For 9 crystals of space group R3m, the mean nearest-neighbour distance and maximum zone-centre phonon frequency without LO shift were calculated with MACE-MPA-0+D3(BJ), using MACE, and the results are collected in the following table. Of the quantities listed, only the mean atomic mass is independent of the calculations, since it is fixed by the formula.

```
crystal      mean nearest-neighbour distance (Å)  max. phonon at Γ, no LO shift (cm⁻¹)  mean atomic mass (u)
GaInTeSe                                    2.63                                240.54                 97.78
ZnHgTeSe                                    2.61                                171.50                118.14
In4SbAsP2                                   2.60                                316.79                 89.74
Al5SbAs2P2                                  2.41                                456.72                 46.85
Zn3Cd2Se2S3                                 2.41                                324.08                 67.51
Ga4SbAsP2                                   2.40                                364.80                 67.19
Al4SbAsP2                                   2.40                                459.13                 45.82
BaSrZr2O6                                   2.24                                798.76                 50.34
Ca2ZrSnO6                                   2.10                                806.02                 38.61
```

- Within this set, the highest maximum zone-centre phonon frequency without LO shift belongs to Ca2ZrSnO6 (806.02 cm⁻¹), while the lowest maximum zone-centre phonon frequency without LO shift is found for ZnHgTeSe (171.50 cm⁻¹).
- Crystals with a higher maximum zone-centre phonon frequency without LO shift tend, on the whole, to have a lower mean atomic mass.
- One departure concerns BaSrZr2O6 and Al5SbAs2P2. With a maximum zone-centre phonon frequency without LO shift of 798.76 cm⁻¹, BaSrZr2O6 exceeds Al5SbAs2P2 (456.72 cm⁻¹), while its mean atomic mass, at 50.34 u, is higher than that of Al5SbAs2P2, at 46.85 u.
- The series Al4SbAsP2 459.13 cm⁻¹, Ga4SbAsP2 364.80 cm⁻¹, In4SbAsP2 316.79 cm⁻¹, in which one element descends its group, shows a maximum zone-centre phonon frequency without LO shift that decreases throughout.